The minimum direct gaps of crystals of space group R-3m

This table gives calculated minimum direct gaps for 9 crystals of space group R-3m. The method is PBE+D3(BJ), and the program is CP2K 2026.2. All calculations start from structures that had been relaxed with PBEsol. Unlike the other columns, the mean atomic mass comes from the chemical formula, not from the calculations.

<table>
<tr><th>crystal</th><th>mean atomic mass (u)</th><th>minimum direct gap (eV)</th></tr>
<tr><td>Na5BrCl4</td><td>33.67</td><td>4.3</td></tr>
<tr><td>Mg2ZnCdO4</td><td>36.30</td><td>1.8</td></tr>
<tr><td>LiAgSb2F12</td><td>36.64</td><td>1.9</td></tr>
<tr><td>Al4C3</td><td>20.57</td><td>2.0</td></tr>
<tr><td>Cs2CdTe2O6</td><td>66.31</td><td>3.6</td></tr>
<tr><td>Cs4MgAs2Cl12</td><td>59.54</td><td>3.1</td></tr>
<tr><td>NaLiCl2</td><td>25.21</td><td>5.6</td></tr>
<tr><td>Cs2CdS2O6</td><td>48.94</td><td>3.5</td></tr>
<tr><td>Cs2CdSe2O6</td><td>57.47</td><td>3.9</td></tr>
</table>

The largest minimum direct gap belongs to NaLiCl2 (5.6 eV), the smallest minimum direct gap to Mg2ZnCdO4 (1.8 eV). No clear connection between the mean atomic mass and the minimum direct gap appears among these crystals. In the series Cs2CdS2O6 3.5 eV, Cs2CdSe2O6 3.9 eV, Cs2CdTe2O6 3.6 eV, only one element changes, moving down its group, yet the minimum direct gap goes up at some steps and down at others.